# Lithium-doped crystals: substitution energy, distance to the site's neighbours, change in volume per atom and density of states near the Fermi level

We now look at 15 lithium-doped crystals. Their substitution energy, distance to the site's neighbours, change in volume per atom and density of states near the Fermi level, as given below, come from PBEsol calculations carried out in the unnamed plane-wave code.

```
crystal     crystal structure                      defect  substitution energy (eV)  mean distance to neighbours (Å)  change in volume (%)  DOS within 0.4 eV of the Fermi level (states/eV per atom)
Pd2Si                   P-62m  Li-doped, cell of 27 atoms                       0.5                             2.51                 -0.61                                                      0.193
Al6CoNiCu2               P3m1  Li-doped, cell of 30 atoms                       0.7                             2.58                  0.58                                                      0.243
NbN                   WC type  Li-doped, cell of 36 atoms                       2.2                             2.28                 -0.78                                                      0.253
MgAl2Cu                  Cmcm  Li-doped, cell of 48 atoms                       0.0                             2.96                 -0.25                                                      0.272
Ca2NiH4                  Cmmm  Li-doped, cell of 28 atoms                       0.8                             2.44                 -2.17                                                      0.279
In2Ag9Sn                 P2/m  Li-doped, cell of 24 atoms                      -0.7                             2.92                 -0.43                                                      0.287
CuAuSn2                  P3m1  Li-doped, cell of 36 atoms                      -0.4                             2.71                  0.30                                                      0.326
In                     I4/mmm  Li-doped, cell of 32 atoms                      -0.5                             3.24                 -1.24                                                      0.427
Al4CuW                   Cmme  Li-doped, cell of 36 atoms                       0.4                             2.60                  0.72                                                      0.442
Mg3Sc2Ru               P4/mmm  Li-doped, cell of 54 atoms                       0.0                             3.13                 -0.31                                                      0.471
HfGaNi                  P-62m  Li-doped, cell of 27 atoms                       1.7                             2.57                 -0.03                                                      0.495
Ba3Al3Ga2            P6_3/mmc  Li-doped, cell of 32 atoms                       1.2                             2.71                  0.82                                                      0.507
CoPtO2                   R-3m  Li-doped, cell of 28 atoms                      -1.3                             1.94                 -0.72                                                      0.576
AlRu                CsCl type  Li-doped, cell of 32 atoms                       2.5                             2.58                 -0.37                                                      0.822
Mg3Sc              Cu3Au type  Li-doped, cell of 32 atoms                       0.3                             3.16                 -0.27                                                      0.876
```

For this set of crystals, the density of states near the Fermi level and the distance to the site's neighbours vary without any clear link between them. Among these crystals, Li-doped Mg3Sc has the highest density of states near the Fermi level, at 0.876 states/eV per atom, and Li-doped Pd2Si the lowest density of states near the Fermi level, at 0.193 states/eV per atom.